The distance to the site's neighbours and substitution energy of silicon-doped crystals

Below are 12 silicon-doped crystals with their distance to the site's neighbours and substitution energy. Every value comes from a PET-OMat-S calculation in UPET.

| crystal | crystal structure | defect | mean distance to neighbours (Å) | substitution energy (eV) |
|---|---|---|---|---|
| Nb2AlC | P6_3/mmc | Si-doped, cell of 32 atoms | 2.978 | -0.089 |
| GaIn2Te3 | P-3m1 | Si-doped, cell of 24 atoms | 2.953 | 0.881 |
| Hf3As2S3 | P-62m | Si-doped, cell of 24 atoms | 2.861 | 1.375 |
| TaGe2 | P6_222 | Si-doped, cell of 27 atoms | 2.779 | -0.242 |
| AlGaIn2Sb4 | R3m | Si-doped, cell of 32 atoms | 2.699 | 1.048 |
| BaAl4 | I4/mmm | Si-doped, +1.5% biaxial strain in the (001) plane, cell of 25 atoms | 2.658 | -0.009 |
| In3SbAs2 | P3m1 | Si-doped, cell of 24 atoms | 2.598 | 0.907 |
| AlPt | P2_13 | Si-doped, cell of 32 atoms | 2.588 | 0.985 |
| ScNiSb | half-Heusler | Si-doped, cell of 24 atoms | 2.551 | 0.466 |
| GaIn2BiP2 | P3m1 | Si-doped, cell of 24 atoms | 2.473 | 0.151 |
| SrZn2P2 | P-3m1 | Si-doped, cell of 30 atoms | 2.472 | 1.842 |
| SrAuAs | Cmcm | Si-doped, +3% biaxial strain in the (10-10) plane, cell of 24 atoms | 2.463 | 0.817 |

The distance to the site's neighbours ranges from 2.463 Å for Si-doped SrAuAs to 2.978 Å for Si-doped Nb2AlC. The distance to the site's neighbours does not follow the substitution energy in any clear way within this set.

All defects are taken as neutral. Their energies are given for atoms exchanged with the pure elements.